## Table of substitution energy, change in volume per atom and maximum gap near the Fermi level for point defects in crystals that contain sulfur

For 13 point defects in crystals that contain sulfur, we calculated the substitution energy, change in volume per atom and maximum gap near the Fermi level with PBE+D3(BJ), using the unnamed plane-wave code, and collect the results in the following table.

| crystal | crystal structure | defect | substitution energy (eV) | change in volume (%) | max. gap near the Fermi level (eV) |
|---|---|---|---|---|---|
| W2MoS6 | Cm | Nb-doped, cell of 36 atoms | -0.6 | -0.217 | 0.79 |
| W2Mo2SeS7 | Cm | V-doped, cell of 24 atoms | -0.2 | -1.216 | 0.58 |
| HfS2 | CdI2 type | Cl-doped, cell of 27 atoms | -0.1 | -0.104 | 0.98 |
| SnSeS | P2/m | I-doped, cell of 24 atoms | -0.1 | 3.521 | 0.56 |
| ZrSeS | C2/m | Br-doped, cell of 36 atoms | 0.0 | 0.720 | 0.49 |
| ZrHfSe2S2 | P3m1 | Cl-doped, cell of 24 atoms | 0.0 | -0.257 | 0.28 |
| In4Se3S | P3m1 | I-doped, cell of 32 atoms | 0.8 | 1.851 | 0.41 |
| SnS2 | CdI2 type | Sb-doped, −1.6% biaxial strain in the (0001) plane, cell of 54 atoms | 1.1 | -0.061 | 0.91 |
| PtSnS4 | P-3m1 | Bi-doped, +2% biaxial strain in the (0001) plane, cell of 24 atoms | 1.2 | -1.216 | 0.49 |
| WSeS | P-6m2 | P-doped, cell of 24 atoms | 1.3 | -1.192 | 0.44 |
| Al8Se7S | Cm | Pb-doped, cell of 32 atoms | 1.9 | 1.231 | 0.46 |
| WS2 | P6_3/mmc | I-doped, cell of 24 atoms | 2.4 | 3.178 | 0.55 |
| ZrHfS4 | P2/m | As-doped, +2% biaxial strain in the (100) plane, cell of 24 atoms | 2.7 | -1.325 | 0.43 |

No clear trend links the change in volume per atom to the maximum gap near the Fermi level in this table. Of all entries, I-doped SnSeS shows the largest change in volume per atom, at 3.521 %, while As-doped ZrHfS4 shows the smallest change in volume per atom, at -1.325 %. Each defect is neutral, and its energy is computed for atoms exchanged with the pure elements.